## Crystals that contain oxygen, with calculated band gap, density and volume per atom

The table below gives band gap, density and volume per atom for 6 crystals that contain oxygen, calculated with PBEsol using GPAW. Keep in mind that the mean atomic mass is fixed by the formula alone and is not a calculated result.

| crystal | structure | band gap (eV) | mean atomic mass (u) | density (g/cm³) | volume per atom (Å³) |
|---|---|---|---|---|---|
| TaInO2 | P-6m2 | 0.000 | 81.94 | 9.967 | 13.651 |
| Ba3SrBi2O9 | P-3m1 | 0.308 | 70.77 | 7.132 | 16.478 |
| HfVO4 | P-4m2 | 0.000 | 48.90 | 8.090 | 10.038 |
| TiSnO3 | Amm2 | 1.158 | 42.91 | 5.737 | 12.422 |
| VInO4 | I4_1/amd | 2.535 | 38.29 | 5.219 | 12.184 |
| YAlO3 | cubic perovskite | 2.790 | 32.78 | 5.447 | 9.992 |

Across the table, a higher density tends to go with a smaller band gap. YAlO3 and VInO4 are an example where the tendency fails: the density of YAlO3 is higher (5.447 g/cm³ against 5.219 g/cm³), and still its band gap, 2.790 eV, is larger than the 2.535 eV found for VInO4.